## Results for point defects in crystals that contain sulfur: maximum shift of a host atom and outward shift of the neighbours

The table below lists the maximum shift of a host atom and outward shift of the neighbours of 15 point defects in crystals that contain sulfur, as they were calculated with MACE-MPA-0 in MACE.

```json
[
  {"crystal": "Sn3Se4S2", "crystal structure": "–", "defect": "Se-on-Sn antisite (next to 4 S and 2 Se), sheet, cell of 27 atoms", "max. shift of a host atom (Å)": 0.07, "mean outward shift of neighbours (Å)": -0.1},
  {"crystal": "OsS2", "crystal structure": "Pa-3", "defect": "Os-on-S antisite, cell of 24 atoms", "max. shift of a host atom (Å)": 0.07, "mean outward shift of neighbours (Å)": 0.0},
  {"crystal": "FeS2", "crystal structure": "Pa-3", "defect": "Fe vacancy, cell of 23 atoms", "max. shift of a host atom (Å)": 0.09, "mean outward shift of neighbours (Å)": 0.1},
  {"crystal": "ZnGa2S4", "crystal structure": "I-4", "defect": "Ga vacancy (site 2 of 2), cell of 34 atoms", "max. shift of a host atom (Å)": 0.13, "mean outward shift of neighbours (Å)": -0.1},
  {"crystal": "CdCu2SnS4", "crystal structure": "I-42m", "defect": "Cd vacancy, cell of 31 atoms", "max. shift of a host atom (Å)": 0.13, "mean outward shift of neighbours (Å)": -0.1},
  {"crystal": "Bi2S2O", "crystal structure": "–", "defect": "O vacancy, sheet, cell of 19 atoms", "max. shift of a host atom (Å)": 0.21, "mean outward shift of neighbours (Å)": 0.2},
  {"crystal": "NiS", "crystal structure": "NiAs type", "defect": "S vacancy, cell of 35 atoms", "max. shift of a host atom (Å)": 0.23, "mean outward shift of neighbours (Å)": 0.1},
  {"crystal": "GaInS2", "crystal structure": "–", "defect": "S vacancy (next to 3 In), sheet, cell of 35 atoms", "max. shift of a host atom (Å)": 0.30, "mean outward shift of neighbours (Å)": -0.2},
  {"crystal": "Co3Sn2S2", "crystal structure": "R-3m", "defect": "S-on-Co antisite, cell of 28 atoms", "max. shift of a host atom (Å)": 0.55, "mean outward shift of neighbours (Å)": 0.5},
  {"crystal": "Zn2CdS3", "crystal structure": "I-4m2", "defect": "S vacancy (next to 4 Zn), cell of 29 atoms", "max. shift of a host atom (Å)": 0.60, "mean outward shift of neighbours (Å)": -0.3},
  {"crystal": "BeSO4", "crystal structure": "I-4", "defect": "O vacancy, cell of 29 atoms", "max. shift of a host atom (Å)": 0.61, "mean outward shift of neighbours (Å)": 0.3},
  {"crystal": "ScCuS2", "crystal structure": "P3m1", "defect": "S vacancy (3-fold site), cell of 35 atoms", "max. shift of a host atom (Å)": 0.69, "mean outward shift of neighbours (Å)": -0.7},
  {"crystal": "K2Pt4Se3S3", "crystal structure": "Cm", "defect": "Se vacancy (site 1 of 2), cell of 23 atoms", "max. shift of a host atom (Å)": 0.79, "mean outward shift of neighbours (Å)": -0.2},
  {"crystal": "HfTiS4", "crystal structure": "Pc", "defect": "Hf vacancy, cell of 23 atoms", "max. shift of a host atom (Å)": 1.06, "mean outward shift of neighbours (Å)": 0.2},
  {"crystal": "Y2ZnS4", "crystal structure": "spinel", "defect": "S vacancy, cell of 27 atoms", "max. shift of a host atom (Å)": 1.26, "mean outward shift of neighbours (Å)": -1.0}
]
```

In this table, knowing the outward shift of the neighbours of a crystal said little about its maximum shift of a host atom.